## Crystals of space group Pmm2: maximum atomic spin moment and density of states near the Fermi level

None of the values in this table are measured. The maximum atomic spin moment and density of states near the Fermi level of these 19 crystals of space group Pmm2 come from PBE calculations carried out in VASP 6.6.1. Before these calculations, the structures had been relaxed with PBEsol, which is not the method used for the values here. These results do not tell us whether each crystal can be made. Some of them exist only as calculations.

| crystal | max. spin moment of an atom (μB) | DOS within 0.2 eV of the Fermi level (states/eV per atom) |
|---|---|---|
| Mn2FeNi4Pt | 3.185 | 1.11 |
| Co5CuSn2 | 1.142 | 1.44 |
| In2Co3Pd3Bi2 | 1.317 | 0.73 |
| KTiSeO | 0.813 | 0.49 |
| Fe2CoCu3Pt2 | 2.953 | 0.70 |
| BaCrTeS | 3.554 | 0.29 |
| MnNiPd2 | 3.563 | 1.15 |
| In2Co3Ag3Bi2 | 1.252 | 0.50 |
| Mn2FeCu4Pt | 3.635 | 0.57 |
| CaMnAsBr | 4.259 | 0.23 |
| Mn2FePd4Pt | 3.869 | 0.81 |
| Fe2CoPt2Ir3 | 2.899 | 1.03 |
| MnCoNiPd | 3.375 | 0.80 |
| CoCu | 1.567 | 1.07 |
| Fe2Ni3Pt3 | 3.041 | 0.83 |
| CaTiAsI | 1.345 | 0.46 |
| Fe2CoPt2Ru3 | 2.692 | 1.17 |
| Fe2CoNi3Pt2 | 2.953 | 0.63 |
| FeCoNi2 | 2.753 | 0.71 |

The density of states near the Fermi level and the maximum atomic spin moment of these crystals do not follow each other in any clear way. The largest maximum atomic spin moment in the table belongs to CaMnAsBr, at 4.259 μB, and the smallest to KTiSeO, at 0.813 μB.